A table of distance to the site's neighbours and change in volume per atom for point defects in crystals that contain tin

Let me start with what is in the table: 13 point defects in crystals that contain tin and their distance to the site's neighbours and change in volume per atom, each value from a VASP calculation with r2SCAN.

```
crystal      crystal structure                      defect  mean distance to neighbours (Å)  change in volume (%)
Si3Ge2SnC2                  Pm                       25% P                             2.39                  6.77
Cu3Sn                     Pmmn                      25% Bi                             2.83                  3.14
SnPb4Te2S3                Fmm2  Br-doped, cell of 30 atoms                             3.26                  2.05
SnS2                  I4_1/amd  Lu-doped, cell of 24 atoms                             2.68                  1.57
Ge2Sn                     P3m1  As-doped, cell of 24 atoms                             2.63                  1.00
Zn2Sn3O8                P6_3mc  Al-doped, cell of 26 atoms                             1.85                  0.63
Nb2SnC                P6_3/mmc                      25% Sb                             3.10                  0.20
CoSn2                   I4/mcm                    6.25% Sb                             3.14                  0.13
Zr10AlGaSn6              P-31m                      10% Hf                             3.03                 -0.41
Nb3Sn                    Pm-3n  Si-doped, cell of 32 atoms                             2.85                 -1.33
CdCu2SnTe4               I-42m                     6.25% S                             2.44                 -2.05
SnPb4Se5                I4/mmm                      25% In                             3.01                 -2.61
Sc2SnS4                 P4/mmm                     6.25% N                             2.40                 -3.64
```

Knowing the change in volume per atom of one of these crystals wouldn't let us guess its distance to the site's neighbours with any confidence. Nothing in the table has a distance to the site's neighbours above that of Br-doped SnPb4Te2S3, 3.26 Å, or below that of Al-doped Zn2Sn3O8, 1.85 Å.